The table below holds calculated values of ionisation energy, band gap and electron affinity for 8 films with (001) faces that contain silicon. All of them come from HSE06@PBE runs in GPAW 26.7.0. A relaxation with PBE provides the crystal structures used here.

```
crystal      crystal structure                   film  ionisation energy (eV)  band gap (eV)  electron affinity (eV)
MgSiO3(001)               C2/c                  9.9 Å                     7.5          4.771                     2.8
SiO2(001)             P4_2/mnm                  6.7 Å                     8.4          4.251                     4.1
Si2SO3(001)                  –  7 Å, S at the surface                     7.9          4.138                     3.8
BaSiN2(001)               Cmce                  7.7 Å                     3.8          2.689                     1.1
Si3Ge(001)                P2/m        6.8 Å, H-capped                     5.0          1.721                     3.3
SiGe(001)                 Pmma       16.8 Å, H-capped                     4.9          1.424                     3.5
Si(001)                   Cmcm       19.1 Å, H-capped                     4.7          1.099                     3.6
SiGe2(001)                Cmcm        9.9 Å, H-capped                     4.7          1.063                     3.6
```

- SiGe2(001) shows the smallest band gap, 1.063 eV, and MgSiO3(001) the largest, 4.771 eV.
- A larger band gap tends to go with a higher ionisation energy.
- BaSiN2(001) and SiGe(001) go against this tendency: BaSiN2(001) has the larger band gap (2.689 eV against 1.424 eV), yet its ionisation energy is lower (3.8 eV against 4.9 eV).
- We split the table: the 3 crystals that contain oxygen average 4.387 eV in band gap, the others 1.599 eV.